Listed here are 7 crystals of space group P-4m2 together with their transverse speed of sound, mean nearest-neighbour distance and bulk modulus, which were obtained from MACE-MPA-0+D3(BJ) calculations in MACE.

```
crystal,transverse speed of sound (km/s),mean nearest-neighbour distance (Å),bulk modulus (GPa)
LiInSe2,1.78,2.52,38
GaAlSb2,2.31,2.65,58
YAlN2,2.45,2.02,133
GaAlAs2,2.82,2.45,81
GaAlP2,3.60,2.36,93
Al3BP2N2,4.92,1.95,134
GeSiC2,5.33,1.92,196
```

Moving to entries with a larger mean nearest-neighbour distance, one usually finds that the bulk modulus is lower. One deviation concerns GaAlSb2 and LiInSe2, where the mean nearest-neighbour distance is larger for GaAlSb2 (2.65 Å, compared with 2.52 Å for LiInSe2) but the bulk modulus of GaAlSb2 (58 GPa) is higher than that of LiInSe2 (38 GPa). The 3 crystals that contain gallium have a mean bulk modulus of 77 GPa, compared with 125 GPa for the rest.